## Calculated distance to the site's neighbours and change in volume per atom for point defects in crystals that contain copper

Using PET-OMat-S in UPET 0.3.1, the distance to the site's neighbours and change in volume per atom were calculated for 6 point defects in crystals that contain copper, and the results are tabulated below.

| crystal | crystal structure | defect | mean distance to neighbours (Å) | change in volume (%) |
|---|---|---|---|---|
| AlCu | C2/m | 20% Hg | 2.810 | 5.5 |
| Cu2Ru3Mo | P-6m2 | 8.33% Au | 2.736 | 1.1 |
| NiCu | P4/mmm | Mn-doped, cell of 32 atoms | 2.514 | 0.3 |
| ZnCuS2 | P3m1 | 5.56% P, +2% biaxial strain in the (0001) plane | 2.333 | -0.3 |
| CuSbS2 | Pnma | Ru-doped, cell of 32 atoms | 2.343 | -0.8 |
| Cu3TeS3Cl | Cm | O-doped, +0.5% biaxial strain in the (11-20) plane, cell of 32 atoms | 1.909 | -1.4 |

AlCu with 20% Hg has the largest change in volume per atom (5.5 %), while O-doped Cu3TeS3Cl has the smallest change in volume per atom (-1.4 %). On the whole, the change in volume per atom rises with the distance to the site's neighbours. Compare Ru-doped CuSbS2 with ZnCuS2 with 5.56% P: the distance to the site's neighbours is 2.343 Å against 2.333 Å, so larger for Ru-doped CuSbS2, while the change in volume per atom of Ru-doped CuSbS2 is smaller, -0.8 % against -0.3 %.